Results for films that contain nitrogen: electron affinity, ionisation energy and band gap

Here we have 9 films that contain nitrogen. Their electron affinity, ionisation energy and band gap were computed with rev-vdW-DF2, using CP2K. For the structures, we relied on a prior relaxation with r2SCAN.

| crystal | crystal structure | film | electron affinity (eV) | ionisation energy (eV) | band gap (eV) |
|---|---|---|---|---|---|
| GaAlN2(010) | Cm | 6.3 Å | 3.739 | 6.02 | 2.277 |
| Sn3N4(0001) | P6_3/m | 6.9 Å | 5.707 | 6.00 | 0.298 |
| MgSiN2(010) | Pna2_1 | 12.9 Å | 2.774 | 5.73 | 2.953 |
| AlGa3PN3(010) | Cm | 6.7 Å | 3.975 | 5.53 | 1.550 |
| AlBN2(11-20) | R3m | 5.7 Å | 2.843 | 5.52 | 2.679 |
| Ga2In2AsN3(11-20) | R3m | 7.1 Å | 4.771 | 5.11 | 0.338 |
| ScAl5N6(010) | C2/m | 13.2 Å | 3.839 | 4.83 | 0.989 |
| Sc3In2N5(010) | Immm | 9.1 Å | 2.985 | 4.26 | 1.272 |
| Sc3AlN4(11-20) | R-3m | 6.2 Å | 2.792 | 3.94 | 1.146 |

For most of these crystals, a larger electron affinity goes along with a smaller band gap. Look at GaAlN2(010) and Sc3AlN4(11-20) to see that the rule is not strict: GaAlN2(010) has a larger electron affinity (3.739 eV against 2.792 eV), but a larger band gap (2.277 eV against 1.146 eV). For the band gap, the extremes are MgSiN2(010) (2.953 eV) and Sn3N4(0001) (0.298 eV).